Films with (11-20) faces compared by density of states near the Fermi level and work function

The following table gives density of states near the Fermi level and work function for each of 18 films with (11-20) faces, as calculated at the LDA level in VASP.

```
crystal,crystal structure,film,DOS within 0.2 eV of the Fermi level (states/eV per atom),work function (eV)
Ag2F(11-20),CdI2 type,7.2 Å,0.139,4.71
MgAg(11-20),R-3m,6.0 Å,0.388,3.79
NbAlN2(11-20),P-3m1,4.3 Å,0.435,4.09
AgAu2Sn(11-20),P-6m2,4.2 Å,0.441,4.65
Al4CuRu(11-20),R-3m,8.1 Å,0.469,4.64
CrCuSe2(11-20),R3m,5.5 Å,0.509,5.05
MgTiB4(11-20),P6/mmm,4.5 Å,0.510,4.77
TaNb2N3(11-20),–,"9 Å, Ta at the surface",0.555,4.72
NbN(11-20),WC type,7.3 Å,0.556,4.31
CoPdO2(11-20),R-3m,7.0 Å,0.595,4.95
AuSn(11-20),NiAs type,6.5 Å,0.692,4.65
NiSnSb2(11-20),R3m,6.3 Å,0.706,4.69
TiMoN2(11-20),P-6m2,5.7 Å,0.893,4.29
Co2NiGe2(11-20),P3m1,3.8 Å,1.192,4.95
FeCo2Pt3(11-20),–,"8 Å, Fe at the surface",1.263,5.17
CoPt(11-20),–,"8 Å, Co at the surface",1.369,5.26
NiPd(11-20),R-3m,7.9 Å,1.751,5.09
NiPt(11-20),R-3m,8.0 Å,1.855,5.39
```

Of all entries, Ag2F(11-20) shows the lowest density of states near the Fermi level, 0.139 states/eV per atom, and NiPt(11-20) the highest, 1.855 states/eV per atom. There is a general tendency for the density of states near the Fermi level to be higher in crystals whose work function is larger. Not every pair follows the rule. For CrCuSe2(11-20) the work function is 5.05 eV and for TiMoN2(11-20) it is 4.29 eV, yet the density of states near the Fermi level of CrCuSe2(11-20) (0.509 states/eV per atom) is lower than that of TiMoN2(11-20) (0.893 states/eV per atom). A similar work function does not imply a similar density of states near the Fermi level here. For CrCuSe2(11-20) the work function is 5.05 eV and the density of states near the Fermi level 0.509 states/eV per atom, for NiPd(11-20) the work function is 5.09 eV and the density of states near the Fermi level 1.751 states/eV per atom.